Calculated defect formation energy, maximum shift of a host atom and density of states near the Fermi level of point defects in crystals that contain gold

The following table gives calculated values for the defect formation energy, maximum shift of a host atom and density of states near the Fermi level of 7 point defects in crystals that contain gold. The calculations were carried out in VASP with PBEsol.

```
crystal,crystal structure,defect,defect formation energy (eV),max. shift of a host atom (Å),DOS within 0.4 eV of the Fermi level (states/eV per atom)
In3Au2Sn,R3m,"Au vacancy (next to 7 In and 1 Sn), cell of 23 atoms",1.10,0.162,0.37
MnAu,CsCl type,"Mn vacancy, cell of 31 atoms",0.82,0.109,0.60
Au,fcc,"Au vacancy, cell of 26 atoms",0.44,0.050,0.25
Au3Pd,Cu3Au type,"B interstitial, cell of 33 atoms",0.34,0.130,0.31
Al4CuAu,I422,"Cu-on-Au antisite, cell of 24 atoms",0.28,0.079,0.34
AuSn2,fluorite,"Au vacancy, cell of 23 atoms",0.26,0.152,0.49
Li2Mg3Au,P-3m1,"Li-on-Mg antisite (14-fold site), cell of 36 atoms",0.19,0.134,0.36
```

Among these crystals, the defect formation energy is highest for the Au vacancy in In3Au2Sn and lowest for the Li-on-Mg antisite in Li2Mg3Au, with values of 1.10 eV and 0.19 eV respectively. We find no clear connection between density of states near the Fermi level and defect formation energy among these crystals. The defects considered here are neutral, and their energies refer to atoms exchanged with the pure elements.